The table lists the density, volume per atom and band gap of 6 crystals that contain germanium, calculated with PBE+U in VASP 6.6.1.

| crystal | structure | density (g/cm³) | volume per atom (Å³) | band gap (eV) |
|---|---|---|---|---|
| Ti2GeO6 | C222 | 2.4 | 20.1 | 3.735 |
| Hf3GeO8 | Pm-3m | 9.6 | 10.6 | 0.000 |
| Si2GeO6 | C222 | 2.8 | 15.0 | 4.275 |
| ZnGeN2 | R-3m | 7.1 | 9.7 | 0.831 |
| Zr2GeO6 | C222 | 2.8 | 22.9 | 4.414 |
| GeC2O6 | C222 | 3.3 | 10.9 | 3.655 |

Crystals with a larger volume per atom mostly have a larger band gap as well. The tendency does not hold for Ti2GeO6 and Si2GeO6. Although Ti2GeO6 has a larger volume per atom (20.1 Å³ against 15.0 Å³), its band gap is smaller than that of Si2GeO6 (3.735 eV against 4.275 eV). Of all entries, Zr2GeO6 has the largest volume per atom, at 22.9 Å³, and ZnGeN2 the smallest volume per atom, at 9.7 Å³.